# Calculated ionisation energy, electron affinity and band gap of films with (11-20) faces

These are calculated values, not measured ones: ionisation energy, electron affinity and band gap for 7 films with (11-20) faces, computed with LDA using GPAW with local orbitals. These runs start from structures that had already been relaxed with PBE.

| crystal | crystal structure | film | ionisation energy (eV) | electron affinity (eV) | band gap (eV) |
|---|---|---|---|---|---|
| PbSnS2(11-20) | R-3m | 4.2 Å | 4.84 | 3.46 | 1.38 |
| In2SbAs(11-20) | P3m1 | 9.1 Å | 5.00 | 4.14 | 0.85 |
| AlGa2P3(11-20) | P3m1 | 7.8 Å | 5.63 | 4.34 | 1.29 |
| GaInSb2(11-20) | P3m1 | 4.5 Å | 5.11 | 3.77 | 1.34 |
| GaAlP2(11-20) | P3m1 | 5.8 Å | 5.83 | 4.68 | 1.15 |
| MgTe(11-20) | wurtzite | 4.6 Å | 6.21 | 3.23 | 2.98 |
| CdHgSeS(11-20) | R3m | 8.6 Å | 5.91 | 4.98 | 0.93 |

The electron affinity and the band gap tend to move in opposite directions in this table. Compare GaAlP2(11-20) with In2SbAs(11-20): at 4.68 eV against 4.14 eV, the electron affinity of GaAlP2(11-20) is larger, while its band gap of 1.15 eV is larger than the 0.85 eV of In2SbAs(11-20).